For 7 crystals that contain antimony, maximum zone-centre phonon frequency without LO shift, estimated Vickers hardness and density were computed with UPET at the PET-OMAD-S level and are collected below.

| crystal | structure | max. phonon at Γ, no LO shift (cm⁻¹) | estimated Vickers hardness (GPa) | density (g/cm³) |
|---|---|---|---|---|
| AlIn5Sb4As2 | Cm | 298.0 | 3.19 | 5.465 |
| Al2InSbP2 | I-4m2 | 388.3 | 4.75 | 3.946 |
| Al3Sb2As | I-4m2 | 342.9 | 4.52 | 4.102 |
| Al7Sb4As3 | Cm | 345.3 | 4.67 | 4.067 |
| AlIn2SbAs2 | Cm | 332.8 | 3.78 | 5.180 |
| AlGa3SbAs3 | Cm | 335.2 | 5.27 | 5.006 |
| In7SbAs5P | R3m | 308.1 | 3.71 | 5.505 |

A higher maximum zone-centre phonon frequency without LO shift mostly goes with a higher estimated Vickers hardness, though not in every case. For Al7Sb4As3 and AlGa3SbAs3, the trend is reversed: 345.3 cm⁻¹ against 335.2 cm⁻¹ in maximum zone-centre phonon frequency without LO shift, but 4.67 GPa against 5.27 GPa in estimated Vickers hardness, so the estimated Vickers hardness of Al7Sb4As3 is lower. Nearly the same maximum zone-centre phonon frequency without LO shift (332.8 cm⁻¹, 335.2 cm⁻¹) does not imply similar estimated Vickers hardness, as AlIn2SbAs2 (3.78 GPa) and AlGa3SbAs3 (5.27 GPa) show. We find the lowest estimated Vickers hardness for AlIn5Sb4As2, 3.19 GPa, and the highest for AlGa3SbAs3, 5.27 GPa.